The table collects MACE-MPA-0 results from MACE 0.3.16 for the density and mean nearest-neighbour distance of 9 crystals that contain iron. The mean atomic mass is fixed by the formula and needs no calculation.

| crystal | density (g/cm³) | mean atomic mass (u) | mean nearest-neighbour distance (Å) |
|---|---|---|---|
| NaFeAs (P4/nmm) | 5.1 | 51.25 | 2.539 |
| FeNi4 (C2/m) | 8.7 | 58.12 | 2.493 |
| Fe4Ni (C2/m) | 7.9 | 56.41 | 2.475 |
| FePdAs2Se2 (P2_1) | 7.4 | 78.34 | 2.398 |
| Fe4SiGe3 (R3) | 8.0 | 58.67 | 2.342 |
| FeAsS (P2_1/c) | 6.3 | 54.28 | 2.246 |
| FeNi3B4 (Cm) | 7.2 | 34.40 | 1.934 |
| TiFeO3 (R3c) | 4.6 | 30.34 | 1.920 |
| SrFe2P4O14 (P-1) | 3.4 | 26.06 | 1.624 |

The highest density belongs to FeNi4, with 8.7 g/cm³. At the other end, the density of SrFe2P4O14 is lowest, with 3.4 g/cm³. Crystals with a higher mean atomic mass tend to have a higher density as well, although the trend is not strict.

FePdAs2Se2 departs from this trend: its mean atomic mass is higher than that of FeNi4 (78.34 u against 58.12 u), yet its density is lower (7.4 g/cm³ against 8.7 g/cm³). Density is the mean atomic mass over the volume per atom. For FePdAs2Se2, the volume per atom of 17.5 Å³, against 11.1 Å³ for FeNi4, outweighs the heavier atoms, so FePdAs2Se2 is the less dense crystal. The mean density is 7.9 g/cm³ among the 3 crystals that contain nickel and 5.8 g/cm³ among the others.